Calculated minimum direct gaps of crystals of four elements

The table below gives the calculated minimum direct gaps of 6 crystals of four elements, obtained with G0W0@PBE in VASP. Before the calculations, the structures were relaxed using r2SCAN. The mean atomic mass is not a calculated result but follows from the formula.

```
crystal             minimum direct gap (eV)  mean atomic mass (u)
La2ScAlO6 (R-3)                       7.278                 44.58
Sr2MgTeO6 (Fm-3m)                     5.018                 42.31
BaSn2PbO6 (P4/mmm)                    3.164                 67.79
YGaIn2N4 (Pm)                         1.251                 55.54
YScAl2O6 (P-3m1)                      6.144                 28.38
Al2InAsP2 (Cm)                        2.304                 50.94
```

At the top end, La2ScAlO6 reaches a minimum direct gap of 7.278 eV, and at the bottom end YGaIn2N4 has 1.251 eV. The mean atomic mass generally runs against the minimum direct gap: where one is larger, the other is usually lower.

Compare La2ScAlO6 and Sr2MgTeO6: 7.278 eV against 5.018 eV for the minimum direct gap, but 44.58 u against 42.31 u for the mean atomic mass, so the mean atomic mass of La2ScAlO6 is higher despite its larger minimum direct gap. Of the crystals listed, 3 contain aluminium. Their mean minimum direct gap is 5.242 eV, compared with 3.144 eV for the rest.